Crystals that contain tantalum: calculated shear modulus, bulk modulus and mean nearest-neighbour distance

The following values of shear modulus, bulk modulus and mean nearest-neighbour distance for 17 crystals that contain tantalum are calculated, not measured. The calculations used MACE-MPA-0 as implemented in MACE 0.3.16.

```
crystal,structure,shear modulus (GPa),bulk modulus (GPa),mean nearest-neighbour distance (Å)
SrTaZn4Sb4,P2/m,18.4,62,2.7693
TaVW2,P4/mmm,90.0,283,2.7490
TaNbRe2,C2/m,123.5,319,2.7297
TaAlCuAg,F-43m,27.0,152,2.7168
TaCuWMo3,R3m,78.9,243,2.6830
TaCd2SbAs4,Pmm2,7.3,51,2.5954
HfTaSiGe,Pm,80.4,150,2.5684
TaIr2MoSi2,Pmn2_1,91.3,280,2.4531
Li5TaS5,C2/m,24.0,45,2.4501
Li16Ta2As8O,R-3,23.5,39,2.4147
ZrTaC2,P4/mmm,218.6,329,2.2896
TaSeN,P2_1/c,61.2,124,2.2283
Ta6C2N,P312,109.6,284,2.1755
Ta2VC3,Immm,187.7,330,2.1637
TaVBe2B2,P-6m2,250.8,318,2.0389
TaAg2AsO6,R-3,80.0,181,2.0127
Sc2TaNbO8,C222,48.8,158,2.0100
```

The bulk modulus ranges from 39 GPa for Li16Ta2As8O to 330 GPa for Ta2VC3. On the whole, the shear modulus tends to be higher where the bulk modulus is higher. SrTaZn4Sb4 and Li5TaS5 run against this trend. The bulk modulus of SrTaZn4Sb4 is higher (62 GPa versus 45 GPa), while its shear modulus is lower (18.4 GPa versus 24.0 GPa). Crystals that contain carbon, of which there are 3, have a mean bulk modulus of 314 GPa. The rest average 172 GPa. Although the bulk modulus is nearly equal for TaNbRe2 and TaVBe2B2 (319 GPa against 318 GPa), their shear modulus differs markedly: 123.5 GPa against 250.8 GPa.